**Mean nearest-neighbour distance, elastic constant C11 and transverse speed of sound calculated for crystals of four elements**

The table below lists the mean nearest-neighbour distance, elastic constant C11 and transverse speed of sound of 13 crystals of four elements, all calculated with PET-OMat-S in UPET 0.3.1.

\begin{tabular}{lrrrr}
\hline
crystal & structure & mean nearest-neighbour distance (Å) & C11 (GPa) & transverse speed of sound (km/s) \\
\hline
Al2Ga3BiAs4 & R3m & 2.511 & 101.01 & 2.44 \\
MgTi2CoO6 & R3 & 1.918 & 300.73 & 4.11 \\
ScGaIn3N5 & R3m & 2.103 & 214.43 & 3.07 \\
GaCuSeS & P3m1 & 2.333 & 87.34 & 2.06 \\
TaCrAlC & P6\_3mc & 2.213 & 297.18 & 3.51 \\
RbKCu2F6 & Fm-3m & 2.224 & 108.55 & 2.69 \\
V3Ga2WC2 & P3m1 & 2.206 & 311.42 & 3.72 \\
LiHf2FeO6 & R3 & 2.038 & 256.33 & 3.01 \\
Ta2NbVSi2 & P3m1 & 2.534 & 217.53 & 1.99 \\
Zr3HfAl2C2 & P3m1 & 2.475 & 242.80 & 3.68 \\
TiAgRuW & P4mm & 2.693 & 266.87 & 2.30 \\
TiAlInCu & P4mm & 2.688 & 162.98 & 2.83 \\
TiNbMoC2 & R3m & 2.140 & 424.15 & 4.02 \\
\hline
\end{tabular}

Crystals with a higher transverse speed of sound mostly had a smaller mean nearest-neighbour distance. Comparing TiAlInCu with GaCuSeS went against the tendency: the transverse speed of sound of TiAlInCu was higher (2.83 km/s against 2.06 km/s), yet its mean nearest-neighbour distance was larger (2.688 Å against 2.333 Å). Another exception was found for V3Ga2WC2 and LiHf2FeO6. Although the transverse speed of sound of V3Ga2WC2 was higher (3.72 km/s, compared with 3.01 km/s for LiHf2FeO6), its mean nearest-neighbour distance of 2.206 Å was larger than the 2.038 Å of LiHf2FeO6. Of the crystals in the table, TiAgRuW had the largest mean nearest-neighbour distance, at 2.693 Å, and MgTi2CoO6 the smallest mean nearest-neighbour distance, at 1.918 Å.